## Calculated distance to the site's neighbours and change in volume per atom for point defects in crystals that contain boron

For 12 point defects in crystals that contain boron we calculated the distance to the site's neighbours and change in volume per atom with PBEsol in VASP 6.6.1, and the table collects the results.

```
crystal    crystal structure                                             defect  mean distance to neighbours (Å)  change in volume (%)
V5SiB2                I4/mcm                                             10% Nb                             2.56                  3.35
ZnIr2B2               I4/mmm                         Mg-doped, cell of 25 atoms                             2.76                  0.79
B3PN2                 Cmc2_1                                           5.56% Si                             1.82                  2.66
AlBAsN                    Cm  25% Sn, −1.5% biaxial strain in the (10-10) plane                             2.18                  1.71
AlBSbN                   R3m                         Ge-doped, cell of 28 atoms                             2.41                  2.62
AlGaB3N5                 R3m                                              20% O                             1.98                 11.91
GaB5As6                 Pmm2                         Pb-doped, cell of 24 atoms                             2.61                  7.66
BaGaBH2O3             P6_3/m                                           16.7% Ge                             1.80                  3.88
GaB2P3                  P3m1                         Ge-doped, cell of 24 atoms                             2.03                 -0.24
AlFe2B2                 Cmmm                                              10% N                             1.45                  1.81
OsB2                    Pmmn                         Mo-doped, cell of 24 atoms                             2.23                 -0.01
Ni2B                  I4/mcm                                             25% Ga                             2.28                 10.09
```

Knowing the change in volume per atom of a crystal here doesn't let you guess its distance to the site's neighbours. There is no clear pattern between them. If you scan the distance to the site's neighbours column, the top value belongs to Mg-doped ZnIr2B2 with 2.76 Å and the bottom value to AlFe2B2 with 10% N with 1.45 Å.